Table of band gap, volume per atom and effective hole mass for crystals of two elements

Calculated values of the band gap, volume per atom and effective hole mass for 6 crystals of two elements are collected in the table. The calculations used r2SCAN+D3(BJ) in the unnamed plane-wave code.

| crystal | structure | band gap (eV) | volume per atom (Å³) | hole mass (mₑ) |
|---|---|---|---|---|
| Bi2Te3 | R3m | 0.59 | 35.383 | 0.212 |
| AsSe2 | C2 | 1.31 | 26.540 | 0.467 |
| Sc2Se3 | C2/m | 1.05 | 23.854 | 0.684 |
| AuBr | P4_2/ncm | 1.87 | 27.497 | 0.698 |
| CdCl2 | P-4m2 | 3.50 | 27.998 | 1.066 |
| SiS2 | Ibam | 3.13 | 24.269 | 1.554 |

A larger band gap mostly goes with a larger effective hole mass in this table. Compare AsSe2 with Sc2Se3. The band gap of AsSe2 is larger (1.31 eV against 1.05 eV), while its effective hole mass is smaller (0.467 mₑ against 0.684 mₑ). Looking at the band gap column, the largest value belongs to CdCl2 (3.50 eV) and the smallest to Bi2Te3 (0.59 eV).